For 6 crystals of space group P-6m2, we calculated the minimum optical phonon frequency, band gap, lattice parameter a and density with optB88-vdW as implemented in VASP.

| crystal | min. optical phonon at Γ (cm⁻¹) | band gap (eV) | a (Å) | density (g/cm³) |
|---|---|---|---|---|
| AlN | -209.64 | 2.0 | 3.1448 | 2.784 |
| Zn3Pt | 64.05 | 0.0 | 2.8815 | 10.705 |
| BN | 51.06 | 4.4 | 2.5097 | 2.317 |
| GaN | -82.09 | 1.2 | 3.2254 | 5.033 |
| Si3Ge | 67.23 | 0.4 | 3.9019 | 3.062 |
| V2CN | 290.55 | 0.0 | 3.4245 | 5.127 |

Crystals with a higher minimum optical phonon frequency tend to have a smaller band gap. The tendency does not hold for BN and AlN. Although BN has a higher minimum optical phonon frequency, 51.06 cm⁻¹ compared with -209.64 cm⁻¹, its band gap of 4.4 eV is larger than the 2.0 eV of AlN. The minimum optical phonon frequency does not change in one direction along the series BN 51.06 cm⁻¹, AlN -209.64 cm⁻¹, GaN -82.09 cm⁻¹, in which a single element moves down its group. The table reports imaginary phonon frequencies with a negative sign. Any such frequency implies that the structure is not stable in this form.